For 10 crystals that contain indium we compute the mean nearest-neighbour distance and density with LDA in CP2K. The table gives the values. The formula fixes the mean atomic mass, so this column is not a calculated result.

```
crystal        structure  mean nearest-neighbour distance (Å)  mean atomic mass (u)  density (g/cm³)
YScIn2N4            C2/m                                2.273                  52.4             7.04
Ga3In3As5N            Pm                                2.318                  78.5             5.80
Al5InSb2As4           Pm                                2.491                  66.1             4.37
GaIn3N4            P-43m                                2.032                  58.8             6.89
GaIn4Sb4As          Imm2                                2.674                 109.1             5.80
AlInCu2Sn2O8        C2/m                                1.978                  45.3             6.51
In2CoNi           P4/mmm                                2.654                  86.8            10.00
AlIn3N4             P3m1                                2.039                  53.4             6.34
AlGa2In9N12         P31m                                2.048                  57.0             6.68
Ga4In2SbAs3P2         P1                                2.418                  76.4             5.31
```

Crystals with a larger mean nearest-neighbour distance mostly have a higher mean atomic mass as well. A comparison of YScIn2N4 and GaIn3N4 runs against this tendency. YScIn2N4 has the larger mean nearest-neighbour distance of the two (2.273 Å against 2.032 Å), while its mean atomic mass (52.4 u) is lower than that of GaIn3N4 (58.8 u). The largest value of the mean nearest-neighbour distance belongs to GaIn4Sb4As (2.674 Å) and the smallest to AlInCu2Sn2O8 (1.978 Å).